The table below lists the mean nearest-neighbour distance, band gap and maximum atomic spin moment of 6 crystals of space group R3c, all calculated with PBE+U in VASP.

| crystal | mean nearest-neighbour distance (Å) | band gap (eV) | max. spin moment of an atom (μB) |
|---|---|---|---|
| CrInO3 | 2.0411 | 1.997 | 3.00 |
| CrGaO3 | 1.9568 | 2.523 | 3.01 |
| ScCrO3 | 2.0259 | 2.528 | 2.98 |
| ZrFeO3 | 2.0662 | 2.886 | 3.74 |
| CrAlO3 | 1.9036 | 2.901 | 3.02 |
| ZrMnO3 | 2.0737 | 3.669 | 4.64 |

In most cases, the crystals with a larger maximum atomic spin moment also show a larger band gap. Counterexample: CrInO3, maximum atomic spin moment 3.00 μB, band gap 1.997 eV, against ScCrO3, maximum atomic spin moment 2.98 μB, band gap 2.528 eV. The maximum atomic spin moment is larger for CrInO3, the band gap smaller.

The largest maximum atomic spin moment in the table belongs to ZrMnO3 (4.64 μB). The smallest maximum atomic spin moment belongs to ScCrO3 (2.98 μB). Consider the series CrAlO3 3.02 μB, CrGaO3 3.01 μB, CrInO3 3.00 μB, where one element moves down its group. Each step lowers the maximum atomic spin moment.